We consider here 9 crystals of two elements, whose density of states near the Fermi level and Drude plasma energy were computed with PBEsol in VASP and are listed in the table that follows. The column giving the mean atomic mass is derived from the formula, not from the calculations.

\begin{tabular}{lrrr}
\hline
crystal & mean atomic mass (u) & DOS within 0.2 eV of the Fermi level (states/eV per atom) & Drude plasma energy (eV) \\
\hline
Al3Cu2 (R-3m) & 41.61 & 0.32 & 7.194 \\
LiAl3 (Cu3Au type) & 21.97 & 0.32 & 8.679 \\
Cu3Pt (P-6m2) & 96.43 & 0.35 & 7.355 \\
ScSi2 (Cmcm) & 33.71 & 0.36 & 5.365 \\
Zr2N (Pnnm) & 65.48 & 0.52 & 4.001 \\
LaNi2 (cubic Laves) & 85.43 & 0.59 & 3.745 \\
YIr2 (cubic Laves) & 157.78 & 0.61 & 2.459 \\
AlCo3 (P-6m2) & 50.95 & 0.76 & 4.989 \\
Pd5Mo (P-62m) & 104.68 & 0.99 & 3.104 \\
\hline
\end{tabular}

The Drude plasma energy is highest for LiAl3, with 8.679 eV, and lowest for YIr2, with 2.459 eV. There is a general tendency for the Drude plasma energy to be lower in those crystals whose density of states near the Fermi level is higher. The tendency does not hold for AlCo3 and LaNi2. Although the density of states near the Fermi level of AlCo3 is higher (0.76 states/eV per atom as against 0.59 states/eV per atom), its Drude plasma energy of 4.989 eV is higher than the 3.745 eV of LaNi2.